This entry lists 11 crystals of three elements together with their mean nearest-neighbour distance and density, which I obtained from vdW-DF2 calculations in VASP 6.6.1.

```
crystal           mean nearest-neighbour distance (Å)  density (g/cm³)
Ti2CoW (P4/mmm)                                 2.699              9.1
Mg3ZnS4 (P-43m)                                 2.452              2.4
SrNiCl6 (R-3m)                                  2.403              2.9
LiBS2 (I-42d)                                   2.086              2.2
NaTi2O4 (Pnma)                                  2.082              3.9
NaTi2O4 (spinel)                                2.074              3.5
NaTi2O4 (Imm2)                                  1.981              3.4
TiSiC2 (P-4m2)                                  1.976              3.4
MnNiF6 (R-3)                                    1.885              3.9
LiAlO2 (R3m)                                    1.795              2.6
SiC2N4 (Pn-3m)                                  1.277              1.2
```

I see no clear relation between the density and the mean nearest-neighbour distance in this table.